Listed here are 8 crystals of space group Cmcm with their band gaps. The values were calculated with LDA, using GPAW 26.7.0. Structural relaxation had been carried out earlier with PBE. Unlike the other columns, the mean atomic mass comes from the formula rather than from the calculations.

| crystal | band gap (eV) | mean atomic mass (u) |
|---|---|---|
| SrCuBiS3 | 1.4 | 76.05 |
| Ta3N5 | 1.1 | 76.61 |
| ZrTlCuS3 | 0.6 | 75.89 |
| ZrCuAgS3 | 0.5 | 59.80 |
| LiZrCuS3 | 0.4 | 42.98 |
| CdIrO3 | 0.0 | 70.53 |
| Ti2GaFeCo2 | 0.0 | 56.53 |
| ZrNi | 0.0 | 74.96 |

Crystals with a larger band gap tend to have a higher mean atomic mass as well, although the relation is not strict. One exception is ZrCuAgS3: its band gap of 0.5 eV is larger than the 0.0 eV of ZrNi, but its mean atomic mass, 59.80 u, is lower than that of ZrNi, 74.96 u. Averaged over the 4 crystals that contain sulfur, the band gap is 0.7 eV. The remaining crystals average 0.3 eV.